**Hafnium vacancies in crystals that contain silicon: defect formation energy and density of states near the Fermi level**

Calculations with r2SCAN in the unnamed code gave the defect formation energy and density of states near the Fermi level of 7 hafnium vacancies in crystals that contain silicon shown in the table.

| crystal | crystal structure | defect | defect formation energy (eV) | DOS within 0.4 eV of the Fermi level (states/eV per atom) |
|---|---|---|---|---|
| HfTa2Si6 | C222 | Hf vacancy, cell of 35 atoms | 4.091 | 0.26 |
| HfSi | Pnma | Hf vacancy, cell of 31 atoms | 3.666 | 0.33 |
| Zr2HfTiSi4 | Pm | Hf vacancy, cell of 31 atoms | 3.749 | 0.39 |
| HfTiIr2Si4 | Pm | Hf vacancy, cell of 31 atoms | 1.169 | 0.47 |
| HfReSi | P-62m | Hf vacancy, cell of 26 atoms | 5.488 | 0.47 |
| HfNi2Si2 | I4/mmm | Hf vacancy, cell of 24 atoms | 3.947 | 0.57 |
| HfCoNiSi2 | C2/m | Hf vacancy, cell of 29 atoms | 3.800 | 0.57 |

Density of states near the Fermi level and defect formation energy show no clear relation in this table. Among the crystals listed, defect formation energy is highest for the Hf vacancy in HfReSi and lowest for the Hf vacancy in HfTiIr2Si4, with 5.488 eV and 1.169 eV respectively.

The defect energies assume neutral defects and exchange of atoms with the pure elements.